So what's in the table: 7 crystals that contain oxygen, with Debye temperature, Poisson's ratio and formation energy for each, worked out using SevenNet-l3i5 in SevenNet 0.13.0. These calculations don't show which of the crystals can be made. A few of them are known only on paper.

| crystal | elastic Debye temperature (K) | Poisson's ratio | formation energy (eV/atom) |
|---|---|---|---|
| Sr2PtSeO6 (C2/m) | 268.8 | 0.321 | −1.53 |
| Al3GaCu4O8 (C2/m) | 546.4 | 0.320 | −1.89 |
| LuY5Ta2O14 (C2/m) | 450.0 | 0.285 | −3.37 |
| HfSi2Ge2Sn3O16 (C2) | 416.8 | 0.378 | −2.03 |
| Ca2Nb2O7 (Cmc2_1) | 463.0 | 0.299 | −2.83 |
| HfGeO4 (F-43m) | 261.1 | 0.407 | −2.48 |
| Sr2TiGeO6 (Fm-3m) | 621.0 | 0.250 | −2.70 |

HfGeO4 has the highest Poisson's ratio here, 0.407. At the other end is Sr2TiGeO6, with 0.250. Crystals with a higher Poisson's ratio mostly have a lower Debye temperature.

It doesn't hold for Al3GaCu4O8 compared with LuY5Ta2O14. Its Poisson's ratio is higher (0.320 against 0.285), yet its Debye temperature, at 546.4 K, is higher than that of LuY5Ta2O14, at 450.0 K. The Poisson's ratio of Sr2PtSeO6 is 0.321, that of Al3GaCu4O8 is 0.320, so hardly any difference. Their Debye temperature, though, is 268.8 K versus 546.4 K.